For 15 point defects in crystals that contain aluminium I ran MACE-MPA-0 calculations in MACE. The table gives the resulting substitution energy, change in volume per atom and distance to the site's neighbours.

| crystal | crystal structure | defect | substitution energy (eV) | change in volume (%) | mean distance to neighbours (Å) |
|---|---|---|---|---|---|
| AlAgO2 | R-3m | In-doped, cell of 28 atoms | 4.18 | 4.318 | 2.16 |
| Al3P2N | C222 | Si-doped, cell of 24 atoms | 3.59 | 6.677 | 2.40 |
| Ti3AlC2 | P6_3/mmc | Si-doped, cell of 48 atoms | 3.54 | 1.986 | 2.35 |
| AlCuSi2N4 | I-4 | In-doped, cell of 32 atoms | 3.10 | 2.752 | 2.12 |
| Al2CoNi | P4/mmm | Ga-doped, cell of 32 atoms | 1.94 | 1.815 | 2.59 |
| AlGaSbAs | R3m | Pb-doped, cell of 28 atoms | 1.03 | 2.809 | 2.84 |
| YSc3AlN5 | R3m | S-doped, cell of 30 atoms | 0.72 | 2.998 | 2.51 |
| Al4SbAsP2 | R3m | Si-doped, cell of 32 atoms | 0.60 | -1.402 | 2.43 |
| Al3Ga3As4P2 | P3m1 | In-doped, cell of 36 atoms | 0.55 | 1.313 | 2.59 |
| SrAl2GaSi | P-3m1 | In-doped, cell of 40 atoms | 0.54 | 1.025 | 2.75 |
| Al5Ni2 | P6_3/mmc | Fe-doped, cell of 28 atoms | 0.29 | 0.192 | 2.42 |
| TiAl6W | P4/mmm | Nb-doped, cell of 32 atoms | -0.16 | -0.018 | 2.78 |
| AlIn2SbP2 | P3m1 | Se-doped, cell of 24 atoms | -0.23 | 1.110 | 2.70 |
| CrAlCo2 | Heusler | Fe-doped, cell of 32 atoms | -0.34 | -0.120 | 2.46 |
| ScAl2GaAs4 | I4/mmm | O-doped, cell of 32 atoms | -3.60 | -0.393 | 2.44 |

A larger change in volume per atom tends to go with a higher substitution energy, though not in every case. Se-doped AlIn2SbP2 and Si-doped Al4SbAsP2 go against this. Se-doped AlIn2SbP2 has the larger change in volume per atom (1.110 % against -1.402 %), yet its substitution energy is lower: -0.23 eV against 0.60 eV. Mean change in volume per atom: 4.142 % for the 3 crystals that contain nitrogen, 1.053 % for the rest. Si-doped Al3P2N has the largest change in volume per atom in the table, 6.677 %. Si-doped Al4SbAsP2 has the smallest, -1.402 %. All defects here are neutral. Their energies refer to exchange of atoms with the pure elements.